### Table of defect formation energy, outward shift of the neighbours and maximum shift of a host atom for point defects in crystals that contain tantalum

For 11 point defects in crystals that contain tantalum, defect formation energy, outward shift of the neighbours and maximum shift of a host atom were calculated with MACE-MPA-0 using MACE 0.3.16. The results are given below.

| crystal | crystal structure | defect | defect formation energy (eV) | mean outward shift of neighbours (Å) | max. shift of a host atom (Å) |
|---|---|---|---|---|---|
| Sc2TaNbO8 | P2 | O vacancy (site 4 of 4), cell of 23 atoms | 6.305 | 0.14 | 0.17 |
| HfTaC2 | R-3m | Ta vacancy, cell of 27 atoms | 5.830 | 0.10 | 0.11 |
| Hf2Ta3C5 | R-3m | Ta vacancy (site 1 of 2), cell of 29 atoms | 5.961 | 0.09 | 0.10 |
| KTaO3 | P4/mmm | O vacancy (site 1 of 2), −1% biaxial strain in the (001) plane, cell of 29 atoms | 5.614 | 0.06 | 0.10 |
| TaWMoN3 | P3m1 | Mo vacancy, cell of 23 atoms | 0.763 | 0.04 | 0.16 |
| TaNb7As2P6 | Cm | P vacancy (site 1 of 6), cell of 31 atoms | 3.450 | 0.03 | 0.05 |
| ZrTaNb2N4 | P-6m2 | Zr-on-Nb antisite, cell of 32 atoms | −1.181 | 0.03 | 0.03 |
| TiTaRu2 | P4/mmm | Ta vacancy, cell of 31 atoms | 1.717 | 0.02 | 0.15 |
| TiTaAl6 | P4/mmm | Al vacancy (next to 8 Al and 4 Ti), cell of 31 atoms | 2.158 | −0.02 | 0.03 |
| TaNbP2 | Cm | Nb vacancy (site 2 of 3), cell of 35 atoms | 3.034 | −0.05 | 0.08 |
| Li2TaNbS6 | R3 | Nb-on-Li antisite (site 2 of 2), cell of 30 atoms | 0.006 | −0.10 | 0.43 |

The largest value of defect formation energy is found for the O vacancy in Sc2TaNbO8, the smallest for the Zr-on-Nb antisite in ZrTaNb2N4. The two values are 6.305 eV and −1.181 eV. The data show a tendency for a larger outward shift of the neighbours to go with a higher defect formation energy. Compare the Zr-on-Nb antisite in ZrTaNb2N4 (outward shift of the neighbours 0.03 Å, defect formation energy −1.181 eV) with the Nb vacancy in TaNbP2 (outward shift of the neighbours −0.05 Å, defect formation energy 3.034 eV). Here the crystal with the larger outward shift of the neighbours has the lower defect formation energy. Another exception occurs for the Mo vacancy in TaWMoN3 relative to the Al vacancy in TiTaAl6. Outward shift of the neighbours: 0.04 Å for the Mo vacancy in TaWMoN3, −0.02 Å for the Al vacancy in TiTaAl6, so the outward shift of the neighbours of the Mo vacancy in TaWMoN3 is larger. Defect formation energy: 0.763 eV for the Mo vacancy in TaWMoN3, 2.158 eV for the Al vacancy in TiTaAl6, so the defect formation energy of the Mo vacancy in TaWMoN3 is lower. The defects carry no charge, and the pure elements serve as the reservoirs for exchanged atoms.